**Surface energy, mean nearest-neighbour distance and work function of films that contain gallium**

The table holds 12 films that contain gallium with their surface energy, mean nearest-neighbour distance and work function, all calculated with PBEsol using GPAW.

```
crystal	crystal structure	film	surface energy (J/m²)	mean nearest-neighbour distance (Å)	work function (eV)
LaGa2(11-20)	P6/mmm	10.7 Å	1.36	2.7640	3.88
NaGa4(100)	I4/mmm	6.3 Å	0.72	2.7022	3.87
V2Ga5(100)	P4/mbm	13.3 Å	1.81	2.5896	4.38
Al2GaCu2(11-20)	P3m1	6.2 Å	1.05	2.4820	4.55
AlGa(10-10)	R-3m	6.7 Å	0.76	2.7989	4.17
AlGa2Sb3(100)	Imm2	6.5 Å	0.61	2.6479	4.79
ZrTa2Ga9(100)	C2/m	13.8 Å	1.44	2.6441	4.29
Al2GaAs3(001)	Immm	22.4 Å	0.87	2.5851	4.72
GaBi(110)	zinc blende	13.4 Å	0.43	2.7304	4.12
Al4Ga(001)	C2/m	18.2 Å	1.05	2.7898	4.23
Ga3Os(001)	P4_2/mnm	10.1 Å	2.12	2.4617	4.60
GaNi2As(100)	Pmn2_1	6.9 Å	1.53	2.3148	4.75
```

As a rough rule, a larger work function comes with a smaller mean nearest-neighbour distance in these crystals. Compare AlGa2Sb3(100) and Al2GaCu2(11-20). The work function of AlGa2Sb3(100) is larger (4.79 eV against 4.55 eV), and still its mean nearest-neighbour distance is larger (2.6479 Å against 2.4820 Å). AlGa(10-10) and NaGa4(100) also go against the trend. AlGa(10-10) has the larger work function of the two (4.17 eV against 3.87 eV), but its mean nearest-neighbour distance is larger than that of NaGa4(100) (2.7989 Å against 2.7022 Å).